Electron affinity, surface energy and band gap of films that contain indium

Below are 10 films that contain indium. The electron affinity, surface energy and band gap in the table come from PBE calculations run in GPAW.

| crystal | crystal structure | film | electron affinity (eV) | surface energy (J/m²) | band gap (eV) |
|---|---|---|---|---|---|
| NbInO4(001) | P2/c | 5.2 Å | 4.41 | 0.96 | 2.525 |
| AlInO3(100) | C2/m | 6.4 Å | 4.21 | 0.36 | 2.498 |
| LiInTe2(11-20) | P3m1 | 4.6 Å | 3.72 | 0.17 | 2.056 |
| In4SbAsP2(010) | Cm | 8.7 Å | 4.02 | 0.44 | 0.942 |
| AlIn2N3(100) | Cmc2_1 | 10.3 Å | 4.36 | 1.43 | 0.796 |
| GaIn4As5(010) | Imm2 | 10.8 Å | 4.30 | 0.47 | 0.574 |
| InAs(110) | zinc blende | 6.6 Å | 4.37 | 0.49 | 0.539 |
| AlIn4As5(010) | Cm | 6.5 Å | 4.50 | 0.53 | 0.508 |
| In2O3(010) | Pbcn | 11.2 Å | 6.15 | 1.36 | 0.207 |
| InAlSb2(11-20) | R3m | 6.8 Å | 4.58 | 0.45 | 0.201 |

The band gap ranges from 0.201 eV for InAlSb2(11-20) up to 2.525 eV for NbInO4(001). There is a tendency for the band gap to be smaller where the electron affinity is larger. NbInO4(001) has a larger electron affinity than In4SbAsP2(010) (4.41 eV vs. 4.02 eV), yet the band gap of NbInO4(001) is larger: 2.525 eV vs. 0.942 eV. For the 3 crystals that contain oxygen, the mean band gap comes to 1.743 eV, compared with 0.802 eV for all other entries.